### Table of mean nearest-neighbour distance and lattice parameter b for crystals of space group Pm that contain selenium

Here we list mean nearest-neighbour distance and lattice parameter b for 18 crystals of space group Pm that contain selenium. The calculations used PBE+D3(BJ) and were run in VASP 6.6.1. Unlike the other values, the mean atomic mass does not come from the calculations. It is fixed by the formula.

| crystal | mean nearest-neighbour distance (Å) | b (Å) | mean atomic mass (u) |
|---|---|---|---|
| InBiSbAsTe5Se | 2.922 | 4.205 | 123.75 |
| BiSb2AsTe3Se3 | 2.872 | 4.116 | 114.71 |
| Sc2Sb2Te5Se | 2.854 | 4.117 | 105.04 |
| Bi2Sb2TeSe3S2 | 2.817 | 4.071 | 109.01 |
| Bi4Sb4Te3Se3S6 | 2.802 | 4.074 | 106.75 |
| WMoTe3Se | 2.688 | 3.431 | 123.59 |
| Hf2Sn2Te3Se2S3 | 2.647 | 3.729 | 102.61 |
| WMoTe2Se2 | 2.612 | 3.375 | 115.49 |
| Nb3MoTe3Se2S3 | 2.545 | 3.296 | 84.30 |
| Ta2W2Se7S | 2.530 | 3.337 | 109.54 |
| Pt3SnSe7S | 2.518 | 3.769 | 107.40 |
| HfVSe3S | 2.480 | 3.493 | 83.07 |
| WMo3Te2SeS5 | 2.461 | 3.249 | 80.51 |
| TaMo3Se3S5 | 2.440 | 3.237 | 72.17 |
| Re3MoSe4S4 | 2.429 | 3.139 | 91.56 |
| W2SeS3 | 2.426 | 3.189 | 90.47 |
| Ti4SeS7 | 2.414 | 3.371 | 41.24 |
| V2W2SeS7 | 2.384 | 3.164 | 64.41 |

The largest lattice parameter b belongs to InBiSbAsTe5Se (4.205 Å). The smallest lattice parameter b belongs to Re3MoSe4S4 (3.139 Å). In most cases, the mean nearest-neighbour distance is larger where the lattice parameter b is larger. This is a tendency, not a rule. The trend does not hold for Pt3SnSe7S and WMoTe3Se. Lattice parameter b: 3.769 Å for Pt3SnSe7S, 3.431 Å for WMoTe3Se. Mean nearest-neighbour distance: 2.518 Å for Pt3SnSe7S, 2.688 Å for WMoTe3Se. So Pt3SnSe7S has the larger lattice parameter b, but its mean nearest-neighbour distance is smaller. Mean lattice parameter b: 4.117 Å for the 5 crystals that contain antimony, 3.368 Å for the others. These calculations do not show whether all of these crystals can be made. Some exist only on paper.